## Crystals of space group R3: calculated elastic constant C33 and transverse speed of sound

The following table gives calculated elastic constant C33 and transverse speed of sound for 11 crystals of space group R3. The calculations used MACE-MPA-0 and were carried out in MACE 0.3.16.

```
crystal,C33 (GPa),transverse speed of sound (km/s)
Co8Si7Ge,416,4.22
AlGa4InP6,167,3.24
NaLiIr2O6,167,2.70
InCuGe2O6,163,3.02
NaLiZrMoO6,174,3.41
CaSc2SnO6,214,3.93
ZnCdGeSnO6,81,2.67
MgZr2ZnO6,200,3.63
LaAlGa2O6,263,3.28
ZnCo4Ge3,259,3.04
La2MgHfO6,113,2.99
```

Sorting by elastic constant C33 and by transverse speed of sound gives broadly similar orders, since crystals with a higher elastic constant C33 tend to have a higher transverse speed of sound. When ZnCo4Ge3 and NaLiZrMoO6 are compared, the tendency is reversed: ZnCo4Ge3 has the higher elastic constant C33, 259 GPa against 174 GPa, yet its transverse speed of sound is lower, 3.04 km/s against 3.41 km/s. The transverse speed of sound spans a range from 2.67 km/s for ZnCdGeSnO6 up to 4.22 km/s for Co8Si7Ge.